Calculated ionisation energy and mean nearest-neighbour distance of films that contain aluminium

In the following table I have gathered the ionisation energy and mean nearest-neighbour distance of 10 films that contain aluminium, which were obtained from r2SCAN calculations carried out in VASP.

| crystal | crystal structure | film | ionisation energy (eV) | mean nearest-neighbour distance (Å) |
|---|---|---|---|---|
| AlInAs2(100) | Pmn2_1 | 6.2 Å | 5.48 | 2.49 |
| Al2SbAs(11-20) | P3m1 | 8.4 Å | 5.39 | 2.48 |
| GaAlAs2(11-20) | R3m | 10.1 Å | 5.41 | 2.44 |
| Al2In3As3P2(010) | Cm | 4.1 Å | 5.69 | 2.40 |
| AlGa3As3P(010) | Cm | 6.0 Å | 5.45 | 2.39 |
| AlP(110) | zinc blende | 9.7 Å | 5.97 | 2.34 |
| Al2In2BP5(010) | Cm | 5.8 Å | 5.51 | 2.22 |
| ScAl5N6(010) | C2/m | 8.8 Å | 4.85 | 1.95 |
| TaAlO4(001) | P2/c | 4.9 Å | 7.05 | 1.83 |
| AlBN2(11-20) | R3m | 4.3 Å | 4.97 | 1.57 |

The ionisation energy ranges from 4.85 eV for ScAl5N6(010), which has the lowest ionisation energy, up to 7.05 eV for TaAlO4(001), which has the highest ionisation energy. The mean nearest-neighbour distance does not follow the ionisation energy in any obvious pattern across this set of crystals.